This table holds calculated values for 11 crystals that contain tellurium. It gives their minimum direct gap, elastic constant C13, volume per atom and density. PBEsol in VASP 6.6.1 was used.

```
crystal     structure  minimum direct gap (eV)  C13 (GPa)  volume per atom (Å³)  density (g/cm³)
TeO3             R-3c                      1.4         83                  11.7            6.237
Zn5Te4Se          I-4                      1.2         42                  26.8            5.688
K5AgTe3         P-62m                      1.2          0                  42.6            2.974
ZnBeTeS           R3m                      0.9         37                  20.9            4.650
Cd6TeS5          P31m                      0.9         42                  26.2            5.085
Li2Cu2TeSe       P4mm                      0.8         34                  16.9            5.676
LiSbTe2         P-3m1                      0.8         21                  27.4            5.807
Mg2HgTe2Se      I-4m2                      0.7         36                  31.2            5.179
Zn2Cd3TeS4      I-4m2                      0.5         54                  24.0            5.001
BaTiTe3          P3m1                      0.3         31                  32.4            5.827
MgHgTe2        P6_3mc                      0.3         26                  34.0            5.864
```

- The largest value of the elastic constant C13 is 83 GPa, for TeO3. The smallest is 0 GPa, for K5AgTe3.
- Crystals with a higher elastic constant C13 mostly have a smaller volume per atom.
- Compare Zn5Te4Se and Li2Cu2TeSe. Zn5Te4Se has a higher elastic constant C13, 42 GPa against 34 GPa. Yet its volume per atom is larger, 26.8 Å³ against 16.9 Å³.